# Point defects in crystals that contain aluminium compared by defect formation energy, outward shift of the neighbours and maximum shift of a host atom

Calculations with SevenNet-l3i5+D3(BJ) in SevenNet 0.13.0 gave the defect formation energy, outward shift of the neighbours and maximum shift of a host atom of the 10 point defects in crystals that contain aluminium in this table.

| crystal | crystal structure | defect | defect formation energy (eV) | mean outward shift of neighbours (Å) | max. shift of a host atom (Å) |
|---|---|---|---|---|---|
| AlGa6As7 | R3m | Al-on-Ga antisite (site 1 of 6), cell of 42 atoms | −0.26 | −0.01 | 0.008 |
| AlP | zinc blende | P-on-Al antisite, cell of 54 atoms | 0.89 | 0.00 | 0.028 |
| AlInCu2O4 | P-3m1 | Cu vacancy, cell of 31 atoms | 0.96 | 0.05 | 0.105 |
| AlGaS3 | C2/m | Ga-on-Al antisite, cell of 30 atoms | 1.34 | 0.04 | 0.206 |
| Al5GaN6 | Cm | Ga-on-Al antisite (site 2 of 5), cell of 36 atoms | 1.91 | 0.05 | 0.055 |
| Al2SbAs | P3m1 | Al-on-As antisite, cell of 36 atoms | 2.48 | 0.08 | 0.131 |
| AlF3 | R-3c | Al vacancy, cell of 31 atoms | 3.18 | 0.06 | 0.107 |
| ScAlIn2O6 | R3 | In-on-Al antisite, cell of 40 atoms | 3.98 | 0.18 | 0.213 |
| Sc3Al2GaN6 | R3 | Sc vacancy, cell of 23 atoms | 9.78 | 0.15 | 0.399 |
| Al2GaN3 | Cm | Al vacancy (site 4 of 4), cell of 35 atoms | 9.82 | 0.18 | 0.242 |

The largest maximum shift of a host atom belongs to the Sc vacancy in Sc3Al2GaN6, at 0.399 Å, and the smallest maximum shift of a host atom to the Al-on-Ga antisite in AlGa6As7, at 0.008 Å. As a tendency, the defect formation energy is higher where the maximum shift of a host atom is larger. The Ga-on-Al antisite in AlGaS3 and the Al vacancy in AlF3 go against it. Although the maximum shift of a host atom of the Ga-on-Al antisite in AlGaS3 (0.206 Å) is larger than that of the Al vacancy in AlF3 (0.107 Å), its defect formation energy (1.34 eV) is lower than the 3.18 eV of the Al vacancy in AlF3. Each defect is neutral, and its energy is taken for atoms exchanged with the pure elements.